Below are the lattice parameter a and density for 7 crystals of space group Fm-3m that contain molybdenum, calculated with LDA as implemented in Quantum ESPRESSO. The mean atomic mass is included for reference and follows from the formula, not from any calculation.

\begin{tabular}{lrrr}
\hline
crystal & a (Å) & mean atomic mass (u) & density (g/cm³) \\
\hline
Au3Mo & 6.38 & 171.72 & 17.56 \\
AuMo3 & 6.29 & 121.21 & 12.97 \\
Mo3Te & 6.37 & 103.86 & 10.69 \\
NbMo3 & 6.29 & 95.19 & 10.18 \\
Nb3Mo & 6.42 & 93.67 & 9.42 \\
Ba2ZnMoO6 & 8.00 & 53.20 & 6.91 \\
Sr2ZnMoO6 & 7.82 & 43.26 & 6.01 \\
\hline
\end{tabular}

Crystals with a larger lattice parameter a tend to have a lower density, though the trend is not strict. This does not hold for Au3Mo and NbMo3: the lattice parameter a of Au3Mo is larger (6.38 Å compared with 6.29 Å), but its density is higher, 17.56 g/cm³ against 10.18 g/cm³. Au3Mo and Nb3Mo have nearly the same lattice parameter a (6.38 Å and 6.42 Å), yet their density differs clearly, at 17.56 g/cm³ and 9.42 g/cm³.

With LDA, volumes usually come out slightly smaller than measured, so the densities are slightly too high.